Entries: 11 point defects in crystals that contain oxygen. Columns: gap between filled and empty levels and maximum atomic spin moment, as calculated with AM05 in VASP 6.6.1. These calculations use structures previously relaxed with r2SCAN.

\begin{tabular}{lrrrr}
\hline
crystal & crystal structure & defect & gap between filled and empty levels (eV) & max. spin moment of an atom (μB) \\
\hline
MgIn2O4 & spinel & Mg vacancy, cell of 27 atoms & 0.00 & 0.365 \\
Li6PBrO5 & F-43m & P vacancy, cell of 51 atoms & 0.00 & 0.990 \\
Ge2SnO6 & C2/c & Bi-doped, cell of 36 atoms & 0.00 & 0.161 \\
Si3SnO8 & Immm & Bi-doped, cell of 48 atoms & 0.00 & 0.245 \\
In2Si2O7 & C2/m & Pb-doped, cell of 33 atoms & 0.06 & 0.249 \\
Al2O3 & C2/m & Al vacancy (4-fold site), cell of 29 atoms & 0.12 & 0.639 \\
BaZr2SnO6 & Pmm2 & Au-doped, cell of 40 atoms & 0.17 & 0.238 \\
RhBO3 & R-3c & Ru-doped, cell of 40 atoms & 0.18 & 0.712 \\
Al2SiGeO7 & Cm & Sb-doped, cell of 44 atoms & 0.47 & 0.215 \\
InGaZnO4 & R3m & Fe-doped, cell of 49 atoms & 0.50 & 3.909 \\
RbBe2BO3F2 & R32 & F vacancy, cell of 35 atoms & 0.91 & 0.156 \\
\hline
\end{tabular}

The maximum atomic spin moment and the gap between filled and empty levels show no clear relation in this table.